### Crystals of four elements and their calculated formation energy and mean nearest-neighbour distance

For 12 crystals of four elements we calculated the formation energy and mean nearest-neighbour distance with PBE, using SIESTA 5.4.2, and the results are collected in the table below.

```json
[
  {"crystal": "Li4Cd2SnPb", "structure": "R-3m", "formation energy (eV/atom)": -0.3121, "mean nearest-neighbour distance (Å)": 2.90},
  {"crystal": "CdNi6Hg2Pb3", "structure": "P-6m2", "formation energy (eV/atom)": 0.0824, "mean nearest-neighbour distance (Å)": 2.67},
  {"crystal": "Zn5TeSe3S", "structure": "Imm2", "formation energy (eV/atom)": -0.6327, "mean nearest-neighbour distance (Å)": 2.47},
  {"crystal": "Pd2Pt2Si3Ge", "structure": "Pm", "formation energy (eV/atom)": -0.5419, "mean nearest-neighbour distance (Å)": 2.47},
  {"crystal": "Hf2RuWN4", "structure": "Pmmm", "formation energy (eV/atom)": -0.8416, "mean nearest-neighbour distance (Å)": 2.22},
  {"crystal": "ZrSn2Pb3O9", "structure": "Cm", "formation energy (eV/atom)": -1.7135, "mean nearest-neighbour distance (Å)": 2.15},
  {"crystal": "LaLu5Sc2O12", "structure": "Cm", "formation energy (eV/atom)": -3.6076, "mean nearest-neighbour distance (Å)": 2.14},
  {"crystal": "BaSr2Ti3O9", "structure": "P4/mmm", "formation energy (eV/atom)": -3.3516, "mean nearest-neighbour distance (Å)": 2.14},
  {"crystal": "Ca2FeSbO6", "structure": "P4/mmm", "formation energy (eV/atom)": -2.0156, "mean nearest-neighbour distance (Å)": 2.11},
  {"crystal": "ScAl2InO6", "structure": "R3", "formation energy (eV/atom)": -2.7312, "mean nearest-neighbour distance (Å)": 1.95},
  {"crystal": "LiNbWO6", "structure": "R3", "formation energy (eV/atom)": -2.4171, "mean nearest-neighbour distance (Å)": 1.89},
  {"crystal": "CrRe2MoO12", "structure": "I4/mmm", "formation energy (eV/atom)": -1.6861, "mean nearest-neighbour distance (Å)": 1.85}
]
```

As a rule, though not in every case, the crystals with a larger mean nearest-neighbour distance are also those with a higher formation energy. A counterexample is LaLu5Sc2O12, whose mean nearest-neighbour distance (2.14 Å) is larger than that of CrRe2MoO12 (1.85 Å) but whose formation energy (−3.6076 eV/atom) is lower than the value for CrRe2MoO12 (−1.6861 eV/atom). Across the table, the mean nearest-neighbour distance ranges from 1.85 Å for CrRe2MoO12 to 2.90 Å for Li4Cd2SnPb.